### Lattice parameter a, formation energy and lattice parameter b for a set of crystals of space group P2 that contain oxygen

The data set covers 11 crystals of space group P2 that contain oxygen. For each of them it gives the lattice parameter a, formation energy and lattice parameter b, calculated with PBEsol using the unnamed code.

```
crystal      a (Å)  formation energy (eV/atom)  b (Å)
Hf3SnO8      4.891                       -3.07  5.706
Zr2HfSi3O12  5.867                       -3.02  5.596
HfTi2VO8     4.610                       -3.01  5.511
TiSi3Sn2O12  5.740                       -2.37  5.108
MgMnW2O8     4.707                       -2.24  5.692
HfSn3O8      4.813                       -2.17  5.725
Na6VWO8      5.347                       -2.02  6.444
Na6WSnO8     5.451                       -1.89  6.601
SiCO4        4.951                       -1.87  4.378
GeCO4        5.057                       -1.28  4.377
SnCO4        5.168                       -1.22  4.172
```

The largest lattice parameter a in the table belongs to Zr2HfSi3O12, at 5.867 Å, and the smallest to HfTi2VO8, at 4.610 Å. Between formation energy and lattice parameter a there is no evident trend across the listed crystals. The lattice parameter a increases steadily down the group: SiCO4 4.951 Å, GeCO4 5.057 Å, SnCO4 5.168 Å. With formation energy values of -3.02 eV/atom and -3.01 eV/atom, Zr2HfSi3O12 and HfTi2VO8 are almost alike in this respect. Their lattice parameter a, however, differs clearly, at 5.867 Å and 4.610 Å. A mean lattice parameter a of 5.519 Å is found for the 3 crystals that contain silicon, and one of 5.005 Å for all others.